### Films that contain iodine: band gap, ionisation energy and electron affinity

Below are 7 films that contain iodine. For each, the table gives band gap, ionisation energy and electron affinity as calculated with PBE in CP2K 2026.2. Geometries were not relaxed here. They were taken from a relaxation with PBEsol.

| crystal | crystal structure | film | band gap (eV) | ionisation energy (eV) | electron affinity (eV) |
|---|---|---|---|---|---|
| Mg2AsI(11-20) | P3m1 | 8.2 Å | 1.24 | 4.88 | 3.643 |
| Cs2ZrI6(111) | Fm-3m | 6.7 Å | 1.95 | 5.56 | 3.612 |
| PbI2(001) | rutile | 4.7 Å | 2.54 | 6.11 | 3.579 |
| ZnCdAsI(11-20) | R3m | 4.4 Å | 2.45 | 5.61 | 3.160 |
| Cs3RbI2Br2(10-10) | R-3m | 4.5 Å | 0.46 | 2.93 | 2.464 |
| NaI(110) | rock salt | 6.8 Å | 2.95 | 5.39 | 2.435 |
| BaSrI2F2(010) | P2_1/m | 9.1 Å | 4.25 | 5.94 | 1.696 |

For band gap, the top value is 4.25 eV, for BaSrI2F2(010). The bottom value is 0.46 eV, for Cs3RbI2Br2(10-10). There is a tendency here. Crystals with a larger band gap usually have a higher ionisation energy. NaI(110) goes against this: its band gap is larger than that of ZnCdAsI(11-20) (2.95 eV against 2.45 eV), yet its ionisation energy is lower (5.39 eV against 5.61 eV).